# A look at maximum gap near the Fermi level and defect formation energy in point defects in crystals that contain antimony

Here are 14 point defects in crystals that contain antimony with their maximum gap near the Fermi level and defect formation energy. Every value comes from a PBE+D3(BJ) calculation run in GPAW.

```
crystal       crystal structure                                                defect  max. gap near the Fermi level (eV)  defect formation energy (eV)
Sb2Te2Se                   R-3m                          Sb vacancy, cell of 34 atoms                                0.20                         1.920
Sb2Te2S                      P1      Te-on-S antisite (site 1 of 3), cell of 30 atoms                                0.21                         0.306
ScSb3Te6                    R3m            Te vacancy (site 3 of 6), cell of 29 atoms                                0.22                         3.363
Sb2TeSe2                    R3m     Sb-on-Se antisite (3-fold site), cell of 35 atoms                                0.22                         0.974
BiSbTe2Se                    Pm  Te vacancy (next to 3 Bi and 3 Sb), cell of 29 atoms                                0.22                         1.635
BiSb3Te6                    R3m            Te vacancy (site 3 of 6), cell of 29 atoms                                0.23                         1.875
Bi2Sb2Te3Se3                R3m     Bi-on-Sb antisite (site 1 of 2), cell of 30 atoms                                0.24                        −0.272
Bi3SbTe5S                    Cm                      O interstitial, cell of 31 atoms                                0.25                        −0.712
Sb2As2Te3Se3                 Cm            Te vacancy (site 2 of 3), cell of 29 atoms                                0.28                         1.376
Sb4Te3S3                    R3m                      H interstitial, cell of 31 atoms                                0.29                         1.216
BiSb3Te5Se                   Cm            Sb vacancy (site 2 of 3), cell of 29 atoms                                0.31                         2.059
InSb3Se6                    R3m            Se vacancy (site 6 of 6), cell of 29 atoms                                0.34                         1.789
SbSeI                      Pnma                    I-on-Se antisite, cell of 36 atoms                                1.25                         0.741
SbSBr                      Pnma                    S-on-Br antisite, cell of 24 atoms                                1.41                         1.871
```

No crystal in the table exceeds the defect formation energy of the Te vacancy in ScSb3Te6, at 3.363 eV, and none falls below that of the O interstitial in Bi3SbTe5S, at −0.712 eV. In this table, defect formation energy and maximum gap near the Fermi level show no clear connection. Defect energies here describe neutral defects, where atoms are exchanged with the pure elements.